### Films that contain zinc: calculated ionisation energy and mean nearest-neighbour distance

The table below lists the ionisation energy and mean nearest-neighbour distance of 9 films that contain zinc, calculated with r2SCAN+D3(BJ)-ATM in the unnamed code.

```
crystal          crystal structure                     film  ionisation energy (eV)  mean nearest-neighbour distance (Å)
ZnAlNO(100)                 Pca2_1                   13.7 Å                   5.662                                 1.83
TiZnO3(10-11)                  R-3                   16.7 Å                   6.944                                 1.88
MgZn2O3(11-20)                P3m1                    4.9 Å                   5.758                                 1.88
BaZnF4(010)                 Cmc2_1                    7.3 Å                   7.633                                 2.09
ZnAlPS(11-20)                  R3m                    5.7 Å                   5.862                                 2.28
ZnHg2TeS2(100)                Imm2                    8.6 Å                   5.740                                 2.40
ZnHg2Te2S(010)                   –   13 Å, S at the surface                   5.189                                 2.54
ZnHg2Te2Se(010)                  –  13 Å, Se at the surface                   5.179                                 2.60
ZnHg2Te3(010)                    –  13 Å, Te at the surface                   5.040                                 2.68
```

The ionisation energy ranges from 5.040 eV for ZnHg2Te3(010) to 7.633 eV for BaZnF4(010). On the whole, the ionisation energy tends to fall as the mean nearest-neighbour distance rises. The tendency does not hold for BaZnF4(010) and ZnAlNO(100). The mean nearest-neighbour distance is 2.09 Å for BaZnF4(010) and 1.83 Å for ZnAlNO(100), while the ionisation energy is 7.633 eV and 5.662 eV respectively, so the ionisation energy of BaZnF4(010) is higher.